In this example we computed the effective hole mass, formation energy and density of 15 crystals of space group C2. Every calculation used r2SCAN and was run in VASP 6.6.1.

| crystal | hole mass (mₑ) | formation energy (eV/atom) | density (g/cm³) |
|---|---|---|---|
| AlIn3Ag4Te8 | 0.2 | -0.39 | 5.7 |
| AlGa3Ag4Te8 | 0.2 | -0.37 | 5.7 |
| Si11C | 0.2 | 0.08 | 2.5 |
| Al3InAg4Te8 | 0.3 | -0.42 | 5.4 |
| Al2GaIn5Te8 | 0.3 | -0.41 | 5.5 |
| Al3InAg4Se8 | 0.5 | -0.69 | 5.1 |
| TaNbAl2O8 | 1.1 | -3.13 | 6.7 |
| Li3Cu5O4 | 1.1 | -1.03 | 4.5 |
| Zr2TeS3 | 1.3 | -1.28 | 3.3 |
| La3Y3Nb2O14 | 1.8 | -3.66 | 5.9 |
| CdSi2SnO7 | 1.8 | -2.44 | 5.0 |
| LaYTa2O8 | 2.0 | -3.57 | 7.6 |
| GeC3O8 | 2.1 | -1.13 | 3.7 |
| GaInCu2W4O16 | 2.3 | -2.02 | 8.0 |
| Si2GeCO8 | 2.6 | -2.16 | 3.2 |

It was also useful to average by group. For the 8 crystals that contain oxygen, the mean effective hole mass came to 1.9 mₑ, compared with 0.4 mₑ for the remaining crystals. The formation energy and the effective hole mass tended to move in opposite directions. Crystals whose formation energy was higher mostly had an effective hole mass that was smaller. The trend breaks for GeC3O8 and TaNbAl2O8. Although the formation energy of GeC3O8 is higher (-1.13 eV/atom, compared with -3.13 eV/atom for TaNbAl2O8), the effective hole mass of GeC3O8 is larger (2.1 mₑ, compared with 1.1 mₑ).